**A table of volume per atom, Fermi velocity and density of states near the Fermi level for crystals of space group I4_1/amd**

Below you will find 9 crystals of space group I4_1/amd. Their volume per atom, Fermi velocity and density of states near the Fermi level were calculated with LDA, and GPAW was the program used. Only the mean atomic mass is not calculated here. It is simply derived from the formula of each crystal.

```
crystal,mean atomic mass (u),volume per atom (Å³),mean Fermi velocity (×10⁵ m/s),DOS within 0.2 eV of the Fermi level (states/eV per atom)
LiAg,57.41,14.811,9.01,0.3
Si,28.09,14.886,12.81,0.4
AlAg,67.43,15.752,9.96,0.3
NbAl,59.94,16.119,4.37,0.5
Ge,72.63,17.907,13.72,0.4
Al,26.98,18.415,13.81,0.5
AlSb,74.37,21.945,10.57,0.5
In,114.82,25.163,13.38,0.5
Bi,208.98,31.551,14.72,0.5
```

Looking down the column, Bi has the highest Fermi velocity in the table (14.72 ×10⁵ m/s), while NbAl has the lowest (4.37 ×10⁵ m/s). As a general pattern, the volume per atom tends to be larger where the Fermi velocity is higher. Some crystals may not follow it.

Not every pair follows it. Compare Si and NbAl: the Fermi velocity of Si is 12.81 ×10⁵ m/s, that of NbAl is 4.37 ×10⁵ m/s, but for the volume per atom we find 14.886 Å³ for Si and 16.119 Å³ for NbAl, so the volume per atom of Si is smaller. Another counterexample comes from Ge and AlSb. If you look at the Fermi velocity, Ge has the higher value (13.72 ×10⁵ m/s against 10.57 ×10⁵ m/s). Now look at the volume per atom. Here Ge has 17.907 Å³ and AlSb has 21.945 Å³, so the volume per atom of Ge is smaller than that of AlSb. Of the crystals listed, 4 contain aluminium. Their mean Fermi velocity is 9.68 ×10⁵ m/s, while the others have a mean of 12.73 ×10⁵ m/s.